Using the unnamed code with PBE, we calculated the bulk modulus and effective hole mass of 9 crystals of four elements. Here are the numbers.

| crystal | structure | bulk modulus (GPa) | hole mass (mₑ) |
|---|---|---|---|
| Al2Ga2InP5 | Imm2 | 75.21 | 0.3 |
| NaLiAg2O2 | C2/c | 53.54 | 0.7 |
| SiGe4SnN8 | R3m | 210.71 | 0.7 |
| Zr4NiPd3Sn4 | P-43m | 119.09 | 0.5 |
| AlGaSbAs | I2_12_12_1 | 54.67 | 0.1 |
| ZnHgSiSe4 | I-4 | 31.35 | 0.8 |
| Zn3CdSeS3 | Amm2 | 60.28 | 0.3 |
| Ga6SbAs2P3 | C2 | 64.51 | 0.1 |
| LaScAl2O6 | P-3m1 | 164.48 | 1.7 |

The bulk modulus does not follow the effective hole mass in any obvious way here. Looking at the bulk modulus, SiGe4SnN8 comes out on top with 210.71 GPa, and ZnHgSiSe4 comes last with 31.35 GPa.